Crystals of space group I-4m2 and their elastic constant C44 and minimum optical phonon frequency

The elastic constant C44 and minimum optical phonon frequency shown here for 7 crystals of space group I-4m2 were obtained by calculation, with MACE-MPA-0 as the method and MACE 0.3.16 as the program.

```
crystal     C44 (GPa)  min. optical phonon at Γ (cm⁻¹)
AlGa2As3         46.9                             76.8
AlGa2N3         152.5                            163.9
Al5SbAs2P2       49.4                             66.8
AlGa2P3          54.9                             91.1
Si2Ge3Pb         24.1                             54.1
LaFePtGe2        51.7                             76.6
TaNbB2O8        140.1                            171.4
```

On the whole, crystals with a higher minimum optical phonon frequency also have a higher elastic constant C44, though the pattern is not without exceptions. One exception is AlGa2As3 compared with Al5SbAs2P2. Although the minimum optical phonon frequency of AlGa2As3 is higher, at 76.8 cm⁻¹ against 66.8 cm⁻¹, its elastic constant C44 of 46.9 GPa is lower than the 49.4 GPa of Al5SbAs2P2. It should be said that such calculations cannot tell us whether each of these crystals can actually be made. Some are known only on paper.